Calculation results for crystals with the rock-salt structure, minimum direct gaps

This table holds calculated minimum direct gaps for 9 crystals with the rock-salt structure. The method was WC, run in Elk. The structures used here come from an earlier relaxation with PBE. The column of mean atomic mass is not output of the calculations. It is taken from the formula.

```
crystal  mean atomic mass (u)  minimum direct gap (eV)
AgI                    117.39                     2.11
AgBr                    93.89                     2.25
AgCl                    71.66                     2.74
PbTe                   167.40                     0.75
PbSe                   143.09                     0.34
AlN                     20.49                     5.32
LiCl                    21.20                     6.09
PbS                    119.63                     0.38
NaBr                    51.45                     3.96
```

For LiCl, the minimum direct gap is 6.09 eV. No other crystal here reaches that. At the other end stands PbSe, with 0.34 eV. In most pairs of crystals, the one with the larger minimum direct gap has the lower mean atomic mass. PbTe and PbSe break the tendency. With 0.75 eV, the minimum direct gap of PbTe is larger than the 0.34 eV of PbSe. Its mean atomic mass, 167.40 u, is higher than the 143.09 u of PbSe. The crystals that contain lead number 3. They have a mean minimum direct gap of 0.49 eV. For the rest it is 3.75 eV. One element moves down a group in the series AgCl 2.74 eV, AgBr 2.25 eV, AgI 2.11 eV. The minimum direct gap goes down every time.